**Table of band gap, effective electron mass and volume per atom for crystals of 5 elements**

The table lists band gap, effective electron mass and volume per atom for 10 crystals of 5 elements, calculated with PW91 in SIESTA. With PW91, calculated volumes are usually slightly too large, and the densities correspondingly slightly too small.

<table>
<tr><th>crystal</th><th>band gap (eV)</th><th>electron mass (mₑ)</th><th>volume per atom (Å³)</th></tr>
<tr><td>ZnBe2Cd4HgSe8 (Cm)</td><td>0.8</td><td>0.1</td><td>25.69</td></tr>
<tr><td>Cs2HgPdICl5 (I4mm)</td><td>1.0</td><td>0.7</td><td>33.55</td></tr>
<tr><td>BaSrHfTiO6 (F-43m)</td><td>2.4</td><td>0.6</td><td>13.57</td></tr>
<tr><td>Rb2Ti2Au2PN3 (Fmm2)</td><td>0.8</td><td>0.7</td><td>24.61</td></tr>
<tr><td>Cs2HgPdI5Cl (Fmm2)</td><td>0.7</td><td>0.4</td><td>41.68</td></tr>
<tr><td>KScHfSnO6 (Pm)</td><td>2.4</td><td>0.5</td><td>14.18</td></tr>
<tr><td>MgGa3InCdO8 (R3m)</td><td>1.7</td><td>0.2</td><td>12.17</td></tr>
<tr><td>Cs2HgPdI3Cl3 (Fmm2)</td><td>0.9</td><td>1.0</td><td>38.06</td></tr>
<tr><td>Al2GaInAsP3 (Cm)</td><td>1.1</td><td>0.1</td><td>23.15</td></tr>
<tr><td>BaSrH3NO6 (P-6)</td><td>2.7</td><td>3.1</td><td>12.51</td></tr>
</table>

The volume per atom is largest for Cs2HgPdI5Cl (41.68 Å³) and smallest for MgGa3InCdO8 (12.17 Å³). Crystals with a larger band gap tend to have a smaller volume per atom. The tendency does not hold in every case. Compare Cs2HgPdICl5 and Rb2Ti2Au2PN3: the former has the larger band gap (1.0 eV against 0.8 eV), but its volume per atom is larger (33.55 Å³ against 24.61 Å³). Splitting the table into the 3 crystals that contain chlorine and the rest gives a mean volume per atom of 37.76 Å³ for the first group and 17.98 Å³ for the second.